For this exercise I calculated the band gap and formation energy of 10 crystals that contain lithium with PBE, running CP2K, and collected the results in the table below.

```
crystal             structure  band gap (eV)  formation energy (eV/atom)
LiGaSe2                   R3m            0.0                      −0.809
Li9Pb4               P6_3/mmc            0.0                      −0.301
LiCd5Ag6Sn4              Fmm2            0.0                      −0.006
NaLiNb2O6                 R32            2.2                      −2.477
LiCSN                  P6_3mc            4.4                      −0.387
LiZn2Ru               Heusler            0.0                      −0.106
LiTaNbHO6                  R3            2.9                      −2.253
LiGa2AgSi2              P-3m1            0.0                       0.122
LiMgF3       cubic perovskite            5.7                      −3.029
LiNiIO6                  P312            1.0                      −0.481
```

The highest formation energy in the table belongs to LiGa2AgSi2 (0.122 eV/atom), the lowest to LiMgF3 (−3.029 eV/atom). In most cases, the crystals whose formation energy is higher are those whose band gap is smaller. Compare LiCSN with LiGaSe2: with formation energy values of −0.387 eV/atom and −0.809 eV/atom, the formation energy of LiCSN is higher. Its band gap, however, is larger, at 4.4 eV against 0.0 eV. The 3 crystals that contain oxygen have a mean formation energy of −1.737 eV/atom. For the others the mean is −0.645 eV/atom.

These results do not show that every crystal here can be made, and a few exist only on paper.